The table lists the ionisation energy, minimum direct gap and electron affinity of 6 films with (010) faces, which I calculated with PBEsol+D3 in SIESTA. Before these calculations, the structures were relaxed with r2SCAN.

\begin{tabular}{lrrrrr}
\hline
crystal & crystal structure & film & ionisation energy (eV) & minimum direct gap (eV) & electron affinity (eV) \\
\hline
Al2PN(010) & Cm & 15.6 Å & 5.4 & 2.47 & 3.129 \\
LaAsTe(010) & Pnma & 8.3 Å & 4.1 & 0.69 & 3.394 \\
La3SiI5(010) & P-1 & 8.7 Å & 4.0 & 0.56 & 3.470 \\
Mg3ZnCd2Te6(010) & Cm & 13.6 Å & 5.5 & 1.89 & 3.575 \\
Zn5HgTe6(010) & Cm & 19.5 Å & 5.1 & 1.28 & 3.838 \\
GaIn4Sb3As2(010) & Cm & 6.7 Å & 4.7 & 0.61 & 4.375 \\
\hline
\end{tabular}

In general, where the ionisation energy is higher, the minimum direct gap tends to be larger too. Compared with Al2PN(010), Mg3ZnCd2Te6(010) has a higher ionisation energy (5.5 eV against 5.4 eV) and still a minimum direct gap that is smaller (1.89 eV against 2.47 eV). The largest minimum direct gap I found is that of Al2PN(010) (2.47 eV). The smallest minimum direct gap is that of La3SiI5(010) (0.56 eV).